Results for crystals of space group P3m1 that contain selenium: density and band gap

This table collects calculated density and band gap for 10 crystals of space group P3m1 that contain selenium. The calculations used r2SCAN and were carried out in VASP.

| crystal | density (g/cm³) | band gap (eV) |
|---|---|---|
| Ti2WMoSe2S2 | 7.9 | 0.000 |
| SnPb5TeSe5 | 7.7 | 0.546 |
| Hg4Te3Se | 7.7 | 0.000 |
| ZrHfTiSe6 | 6.8 | 0.000 |
| Zn3HgSe4 | 6.1 | 0.676 |
| BaTiSe3 | 5.1 | 0.656 |
| Zn3SiSe | 4.9 | 0.000 |
| Zn3Se2S | 4.9 | 1.948 |
| Mg4Hg2SeS5 | 4.2 | 0.745 |
| Mg3TeSe2 | 3.5 | 2.256 |

Crystals with a larger band gap tend to have a lower density, though not without exception. SnPb5TeSe5 is an exception to this: its band gap is larger than that of Zn3SiSe (0.546 eV against 0.000 eV), yet its density is higher (7.7 g/cm³ against 4.9 g/cm³).